Effective electron mass and volume per atom results for crystals of space group P4/mmm that contain fluorine

This record gives calculated effective electron mass and volume per atom for 10 crystals of space group P4/mmm that contain fluorine. The calculations were run in Quantum ESPRESSO with PBEsol.

| crystal | electron mass (mₑ) | volume per atom (Å³) |
|---|---|---|
| YBi2O4F | 0.25 | 15.248 |
| CsAgClF | 0.43 | 28.867 |
| CsRbClF | 0.46 | 33.173 |
| CsKClF | 0.49 | 31.924 |
| K2ClF | 0.50 | 25.610 |
| RbKF2 | 0.50 | 20.411 |
| Rb2MgZnF6 | 0.52 | 13.605 |
| Li2ClF | 0.54 | 12.690 |
| RbLiMgF4 | 0.57 | 14.901 |
| Al2InF9 | 0.67 | 13.957 |

A larger volume per atom mostly went together with a smaller effective electron mass. CsKClF and YBi2O4F went against this trend. CsKClF had the larger volume per atom of the two (31.924 Å³ against 15.248 Å³), yet its effective electron mass was larger: 0.49 mₑ against 0.25 mₑ. The largest effective electron mass in the table belonged to Al2InF9, at 0.67 mₑ, and the smallest to YBi2O4F, at 0.25 mₑ.